Volume per atom and density of crystals of the WC type

This table brings together 11 crystals of the WC type and reports their volume per atom and density, which we compute with PBE in VASP 6.6.1. The calculations play no part in the mean atomic mass, which the formula already gives.

```
crystal  volume per atom (Å³)  mean atomic mass (u)  density (g/cm³)
CdP                      19.3                 71.69              6.2
CoSi                     11.3                 43.51              6.4
AlCo                     12.3                 42.96              5.8
SrBe                     31.2                 48.32              2.6
CdTe                     30.1                120.00              6.6
BiAs                     25.7                141.95              9.2
ZrH                      12.4                 46.12              6.2
GaMo                     15.7                 82.84              8.8
ZnS                      17.3                 48.72              4.7
BiP                      25.3                119.98              7.9
BiSb                     40.8                165.37              6.7
```

At the top of the range in volume per atom stands BiSb with 40.8 Å³. At the bottom stands CoSi with 11.3 Å³. Crystals with a higher mean atomic mass tend to have a larger volume per atom as well. Compare GaMo with SrBe: the mean atomic mass of GaMo, 82.84 u, exceeds that of SrBe, 48.32 u, yet the volume per atom of GaMo, 15.7 Å³, is smaller than the 31.2 Å³ of SrBe. For SrBe the mean atomic mass is 48.32 u and for ZnS it is 48.72 u, almost the same, but the volume per atom reaches 31.2 Å³ and 17.3 Å³ respectively. Replacing one element by the next in its group raises the volume per atom each time: BiP 25.3 Å³, BiAs 25.7 Å³, BiSb 40.8 Å³.